## Crystals that contain nitrogen: volume per atom and band gap

The table contains 15 crystals that contain nitrogen together with their volume per atom and band gap, which were calculated with HSE06+D3 in VASP 6.6.1. The column with the mean atomic mass was added from the formulas and was not an output of the calculations.

| crystal | volume per atom (Å³) | mean atomic mass (u) | band gap (eV) |
|---|---|---|---|
| TeH5C5N3 (P-1) | 12.6 | 17 | 2.000 |
| H11C16N3 (P-1) | 9.8 | 8 | 2.605 |
| AuCN (R3m) | 20.7 | 74 | 4.431 |
| H2SeC4N (P2_1/c) | 12.9 | 18 | 3.722 |
| H4SeCN2 (P2_12_12) | 12.0 | 15 | 3.961 |
| H4SeCN2 (P-42_1m) | 13.8 | 15 | 4.503 |
| HC4NCl (P-1) | 13.2 | 14 | 2.365 |
| H4CN2O (P-42_1m) | 8.9 | 8 | 6.692 |
| H4CSN2 (P-42_1m) | 12.5 | 10 | 4.942 |
| GaBN2 (P-6m2) | 13.4 | 27 | 2.767 |
| N2O (Pnma) | 16.1 | 15 | 7.613 |
| PNF2 (Cmc2_1) | 14.0 | 21 | 7.486 |
| H4CSN2 (Pmc2_1) | 10.9 | 10 | 4.593 |
| H5C5SN3 (P-1) | 10.9 | 10 | 3.091 |
| CuC2N3 (Cmcm) | 14.8 | 22 | 3.924 |

The volume per atom ranged from 8.9 Å³ for H4CN2O to 20.7 Å³ for AuCN. Crystals with a larger volume per atom tended to have a higher mean atomic mass as well. The trend was broken by N2O and GaBN2: although the volume per atom of N2O (16.1 Å³) was larger than that of GaBN2 (13.4 Å³), its mean atomic mass (15 u) was lower than that of GaBN2 (27 u). Averaged over the 10 crystals that contain hydrogen, the volume per atom was 11.8 Å³. For the other crystals it was 15.8 Å³.